Volume per atom and band gap across crystals of space group P1

I ran 9 crystals of space group P1 through VASP at the PBEsol level. The table gives their volume per atom and band gap. The mean atomic mass column comes straight from the formula, not from the calculations.

| crystal | mean atomic mass (u) | volume per atom (Å³) | band gap (eV) |
|---|---|---|---|
| ZnHg5Te6 | 152.83 | 29.239 | 0.35 |
| K4Se3S3 | 48.95 | 28.245 | 0.87 |
| Mg2Ag4Ge2Te5S3 | 84.97 | 27.216 | 0.40 |
| ZnHgSnSeS3 | 79.98 | 24.516 | 1.02 |
| AlBP2 | 24.93 | 15.783 | 0.64 |
| Al3Pd2Pt2Ge | 94.57 | 14.517 | 0.00 |
| Co2NiPdSi4 | 49.41 | 11.500 | 0.00 |
| MnIrB2P2 | 55.12 | 11.343 | 0.00 |
| HfTiV2O8 | 38.02 | 10.321 | 0.00 |

If you sort by band gap, the volume per atom mostly rises along with it. A larger band gap tends to mean a larger volume per atom. ZnHgSnSeS3 and ZnHg5Te6 go against this. ZnHgSnSeS3 has the larger band gap of the two (1.02 eV against 0.35 eV), but its volume per atom is smaller: 24.516 Å³ against 29.239 Å³. Of these crystals, 3 contain sulfur. Their mean band gap is 0.76 eV, against 0.17 eV for the rest.